# Comparing substitution energy and maximum gap near the Fermi level across bismuth-doped crystals

We use VASP 6.6.1 with PBEsol to calculate the substitution energy and maximum gap near the Fermi level of 13 bismuth-doped crystals. The table shows the results.

\begin{tabular}{lrrrr}
\hline
crystal & crystal structure & defect & substitution energy (eV) & max. gap near the Fermi level (eV) \\
\hline
MnHg2S3 & I-4m2 & Bi-doped, cell of 24 atoms & 0.8 & 0.25 \\
Ga5As3P2 & R3m & Bi-doped, cell of 40 atoms & 1.4 & 0.37 \\
SiGeSnN4 & Pm & Bi-doped, cell of 28 atoms & 3.0 & 0.51 \\
HfTi3O8 & Immm & Bi-doped, cell of 36 atoms & 7.1 & 0.53 \\
Ba2TiSnO6 & Fm-3m & Bi-doped, cell of 40 atoms & 2.9 & 0.69 \\
ZnCdO2 & P3m1 & Bi-doped, cell of 36 atoms & 0.2 & 0.79 \\
SnSiO4 & Cmmm & Bi-doped, cell of 24 atoms & 3.4 & 0.95 \\
KMgScN2 & P-4m2 & Bi-doped, cell of 40 atoms & 3.1 & 0.95 \\
K2Se & I4/mmm & Bi-doped, +1.5\% biaxial strain in the (001) plane, cell of 24 atoms & 3.1 & 1.01 \\
GeSn3O8 & Pmmm & Bi-doped, cell of 24 atoms & 2.9 & 1.06 \\
MoTeS & – & Bi-doped, sheet, cell of 36 atoms & 1.4 & 1.06 \\
Mg2Pt3O8 & R-3m & Bi-doped, cell of 26 atoms & 4.2 & 1.18 \\
K2PdCl4 & P4/mmm & Bi-doped, cell of 28 atoms & -0.3 & 1.54 \\
\hline
\end{tabular}

At 1.54 eV, the maximum gap near the Fermi level of Bi-doped K2PdCl4 is the largest maximum gap near the Fermi level in the table. The smallest maximum gap near the Fermi level belongs to Bi-doped MnHg2S3, with 0.25 eV. The maximum gap near the Fermi level does not follow the substitution energy in any clear way here. The 3 crystals that contain potassium have a mean maximum gap near the Fermi level of 1.17 eV, while the others average 0.74 eV.